For this table I ran VASP with mBJ on 17 crystals that contain boron and took their effective hole mass, band gap and effective electron mass from the output. All structures had been relaxed with PBE first, and I used them as they were.

```
crystal,structure,hole mass (mₑ),band gap (eV),electron mass (mₑ)
RbMg2BO3F2,R32,4.9,8.3,0.70
RbBe2BO3F2,R32,3.6,9.8,0.65
RbCd2BO3F2,R32,2.9,5.3,0.77
Cs4Ga3BSe12,P1,2.8,2.4,1.55
RbZn2BO3F2,R32,2.7,6.4,0.71
Cs4GaB3Se12,P1,2.3,2.4,2.66
Cs2GaBSe6,P2_1,2.2,2.5,1.70
YGa2BN4,Pm,1.2,2.1,0.31
B2TeS2,I4_1md,1.0,2.4,1.11
AlB2N3,Imm2,0.8,4.5,0.43
BN,wurtzite,0.7,6.7,0.44
GaInBN3,P3m1,0.6,1.6,0.25
AlBPN,P3m1,0.4,2.3,0.31
Al6GaBP8,P-42m,0.4,2.1,0.27
AlBAsN,P3m1,0.3,1.1,0.28
Al6GaBAs8,P-42m,0.3,1.4,0.21
AlGa2BAs4,Pm,0.2,1.1,0.24
```

There is a loose tendency for crystals with a larger band gap to have a larger effective hole mass too. I'd point out BN and Cs4Ga3BSe12 as a counterexample. BN has a band gap of 6.7 eV and Cs4Ga3BSe12 one of 2.4 eV, while their effective hole masses are 0.7 mₑ and 2.8 mₑ, so the effective hole mass of BN is smaller. Split by whether they contain fluorine, the crystals give mean band gaps of 7.5 eV (those 4) and 2.5 eV (the rest).